Electron affinity, ionisation energy and band gap for a set of films that contain cadmium

Below are the electron affinity, ionisation energy and band gap of 9 films that contain cadmium. All values come from PBEsol+D3 calculations run in SIESTA 5.4.2. The crystal structures used here had been relaxed beforehand with PBE.

```
crystal            crystal structure    film  electron affinity (eV)  ionisation energy (eV)  band gap (eV)
Zn2CdO3(11-20)                  P3m1  10.1 Å                   4.856                     5.7          0.854
SrCdGeTe4(100)                 P-42m  12.6 Å                   4.797                     5.4          0.618
Zn3CdO4(11-20)                  P3m1   8.4 Å                   4.595                     5.7          1.068
Cd2SiO4(010)                    Pbam   4.9 Å                   4.397                     4.8          0.365
ZnCdO2(11-20)                    R3m   5.1 Å                   4.266                     5.4          1.167
MgCd4Se5(11-20)                  R3m   8.7 Å                   4.160                     5.8          1.657
Cd3Hg2SeS4(11-20)                R3m   6.4 Å                   4.081                     5.6          1.511
MgCd2SeS2(11-20)                P3m1   8.4 Å                   3.967                     6.1          2.084
Mg2ZnCdO4(11-20)                P3m1   6.7 Å                   3.878                     5.5          1.627
```

With some exceptions, the crystals whose band gap is larger also show a higher ionisation energy. The trend does not hold for Mg2ZnCdO4(11-20) and Zn2CdO3(11-20). Although Mg2ZnCdO4(11-20) has the larger band gap (1.627 eV against 0.854 eV), its ionisation energy is lower: 5.5 eV against 5.7 eV. Ranked by ionisation energy, MgCd2SeS2(11-20) stands at the top with 6.1 eV and Cd2SiO4(010) at the bottom with 4.8 eV. On average, the ionisation energy comes to 5.8 eV for the 3 crystals that contain selenium, against 5.4 eV for the rest.